I calculated the net spin moment per atom, density of states near the Fermi level and degree of spin polarisation near the Fermi level of 6 crystals that contain oxygen with BLYP, using Quantum ESPRESSO, and collect the results in the table below. All calculations start from structures that I relaxed previously with PBE. The mean atomic mass is given for reference and comes from the chemical formula, not from any calculation.

```
crystal    structure  net moment per atom (μB)  DOS within 0.2 eV of the Fermi level (states/eV per atom)  degree of spin polarisation (%)  mean atomic mass (u)
AlRuBi2O6     P4/mmm                      0.11                                                      0.327                               21                  64.2
LaRu2BiO6         R3                      0.19                                                      0.627                               69                  64.6
TiIrO3           R3c                      0.19                                                      0.650                               68                  57.6
VO2         P4_2/mnm                      0.33                                                      0.526                               95                  27.6
BaSrRu2O6     P4/mmm                      0.39                                                      0.408                               13                  52.3
MgFeO3           R-3                      0.40                                                      0.597                              100                  25.6
```

The mean atomic mass and the net spin moment per atom broadly run against each other in this table. A higher mean atomic mass usually comes with a smaller net spin moment per atom. An exception is LaRu2BiO6: its mean atomic mass of 64.6 u is higher than that of AlRuBi2O6 (64.2 u), but its net spin moment per atom is larger, 0.19 μB compared with 0.11 μB.